# Calculated change in volume per atom and distance to the site's neighbours of point defects in crystals that contain cadmium

For 11 point defects in crystals that contain cadmium, the change in volume per atom and distance to the site's neighbours were calculated with PBE, using VASP 6.6.1, and the results are collected in the following table.

```
crystal	crystal structure	defect	change in volume (%)	mean distance to neighbours (Å)
HgCdTe2	P-4m2	Au-doped, cell of 32 atoms	-1.25	2.750
Cd5Te3Se2	R3m	In-doped, cell of 30 atoms	1.10	2.907
Cd5Se4S	R3m	20% Al	-1.99	2.520
Zn3CdO4	R3m	25% N	-1.25	2.055
MgCd2Te3	P3m1	Cl-doped, cell of 24 atoms	0.40	2.876
CdS	wurtzite	25% Br	9.61	2.955
Mn3CdSe4	P3m1	6.25% Bi, +2.4% biaxial strain in the (0001) plane	0.98	2.810
Cd2Pb2Se3S	Pm	12.5% Ga	-0.57	2.818
ZnCdHgTe3	P3m1	In-doped, cell of 24 atoms	1.53	2.897
CdSe	wurtzite	Mg-doped, cell of 36 atoms	-0.57	2.608
MgZn3Cd2O6	P3m1	B-doped, cell of 36 atoms	-3.54	1.548
```

Of the crystals listed, CdS with 25% Br has the largest distance to the site's neighbours (2.955 Å), while B-doped MgZn3Cd2O6 has the smallest distance to the site's neighbours (1.548 Å). A tendency can be seen in the table: where the distance to the site's neighbours is larger, the change in volume per atom is usually larger too. An exception to this is found in Au-doped HgCdTe2 and Mg-doped CdSe. The distance to the site's neighbours of Au-doped HgCdTe2 is larger (2.750 Å against 2.608 Å), yet its change in volume per atom is smaller, at -1.25 % compared with -0.57 %. If the crystals that contain zinc are taken separately, 3 in number, their mean distance to the site's neighbours is found to be 2.167 Å, compared with 2.780 Å for the remainder.